Films that contain platinum: surface energy, mean nearest-neighbour distance and density of states near the Fermi level

Below are surface energy, mean nearest-neighbour distance and density of states near the Fermi level for 19 films that contain platinum. The values were computed with PBEsol, using VASP.

| crystal | crystal structure | film | surface energy (J/m²) | mean nearest-neighbour distance (Å) | DOS within 0.2 eV of the Fermi level (states/eV per atom) |
|---|---|---|---|---|---|
| PdPtSi(10-10) | P-62m | 16.7 Å | 1.9 | 2.419 | 0.2 |
| Li2Pt(11-20) | P6/mmm | 12.5 Å | 1.0 | 2.456 | 0.3 |
| Al2CdPt(10-10) | P-3m1 | 14.2 Å | 1.0 | 2.529 | 0.3 |
| NiPtGe2(010) | Pmc2_1 | 17.9 Å | 1.9 | 2.392 | 0.4 |
| NiPtSi2(100) | Pmn2_1 | 5.3 Å | 1.8 | 2.289 | 0.5 |
| ZnPtAs2(11-20) | R3m | 6.0 Å | 0.5 | 2.413 | 0.5 |
| ZnCuPt2(110) | Heusler | 6.4 Å | 1.8 | 2.566 | 0.5 |
| PtTe(10-11) | R-3m | 13.5 Å | 0.9 | 2.571 | 0.5 |
| GaInPt(110) | half-Heusler | 4.4 Å | 1.0 | 2.545 | 0.6 |
| In2Pt(110) | antifluorite | 6.8 Å | 1.0 | 2.729 | 0.7 |
| Fe2CoPt(001) | Cmcm | 8.1 Å | 2.1 | 2.438 | 0.8 |
| NbPt2(001) | Immm | 12.7 Å | 2.6 | 2.771 | 0.9 |
| FeNiPt(11-20) | P3m1 | 6.6 Å | 2.3 | 2.427 | 1.0 |
| VPt3(111) | Cu3Au type | 8.9 Å | 2.0 | 2.610 | 1.2 |
| AgAuPt2(010) | C2/m | 4.2 Å | 1.9 | 2.692 | 1.3 |
| Co4NiPt2(100) | C2/m | 4.2 Å | 2.4 | 2.374 | 1.3 |
| CoNiPt(110) | I4mm | 5.6 Å | 2.5 | 2.435 | 1.4 |
| CoNiPdPt(110) | P4mm | 3.8 Å | 2.3 | 2.468 | 1.6 |
| Ni2Pt(10-11) | P-3m1 | 10.7 Å | 2.4 | 2.428 | 1.6 |

- In most cases, the higher the surface energy, the higher the density of states near the Fermi level.
- PdPtSi(10-10) and ZnPtAs2(11-20) depart from this. The surface energy of PdPtSi(10-10) is higher (1.9 J/m² against 0.5 J/m²), but its density of states near the Fermi level is lower (0.2 states/eV per atom against 0.5 states/eV per atom).
- Crystals that contain cobalt (4 of them) average 1.3 states/eV per atom in density of states near the Fermi level. The remaining crystals average 0.7 states/eV per atom.